**Overview of crystals of three elements with calculated birefringence, shear modulus and refractive index**

We calculate the birefringence, shear modulus and refractive index of 15 crystals of three elements with PBEsol, using Quantum ESPRESSO, and collect the values in the table below.

<table>
<tr><th>crystal</th><th>structure</th><th>birefringence, extraordinary less ordinary index</th><th>shear modulus (GPa)</th><th>long-wavelength refractive index</th></tr>
<tr><td>NaSbO3</td><td>R-3</td><td>-0.24</td><td>37</td><td>1.83</td></tr>
<tr><td>KHCl2</td><td>I4/mcm</td><td>-0.14</td><td>9</td><td>1.62</td></tr>
<tr><td>LaOF</td><td>R-3m</td><td>-0.08</td><td>54</td><td>1.91</td></tr>
<tr><td>AlInO3</td><td>P6_3/mmc</td><td>-0.06</td><td>91</td><td>1.99</td></tr>
<tr><td>Ba2SrCl6</td><td>P-62m</td><td>-0.03</td><td>18</td><td>1.85</td></tr>
<tr><td>MgCd2F6</td><td>P-3m1</td><td>0.00</td><td>28</td><td>1.63</td></tr>
<tr><td>NaLi2P</td><td>Heusler</td><td>0.00</td><td>30</td><td>2.64</td></tr>
<tr><td>BaNaF3</td><td>cubic perovskite</td><td>0.00</td><td>32</td><td>1.58</td></tr>
<tr><td>K3LiBr4</td><td>Pm-3m</td><td>0.00</td><td>9</td><td>1.66</td></tr>
<tr><td>Na2PtH6</td><td>Fm-3m</td><td>0.00</td><td>17</td><td>1.85</td></tr>
<tr><td>Na3LiCl4</td><td>Pm-3m</td><td>0.00</td><td>17</td><td>1.63</td></tr>
<tr><td>NaPF6</td><td>Fm-3m</td><td>0.00</td><td>9</td><td>1.29</td></tr>
<tr><td>CsHF2</td><td>I4/mcm</td><td>0.00</td><td>8</td><td>1.47</td></tr>
<tr><td>Si4SnC5</td><td>I-4</td><td>0.01</td><td>160</td><td>2.79</td></tr>
<tr><td>BeGeN2</td><td>I-42d</td><td>0.02</td><td>146</td><td>2.30</td></tr>
</table>

In general, the refractive index rises with the shear modulus, although not in every case. BaNaF3 departs from this tendency: its shear modulus is higher than that of Na2PtH6 (32 GPa against 17 GPa), yet its refractive index is lower (1.58 against 1.85). Another exception involves LaOF and NaLi2P. The shear modulus of LaOF is higher than that of NaLi2P, at 54 GPa versus 30 GPa, but its refractive index of 1.91 is lower than the 2.64 of NaLi2P. The shear modulus ranges from 8 GPa for CsHF2 to 160 GPa for Si4SnC5.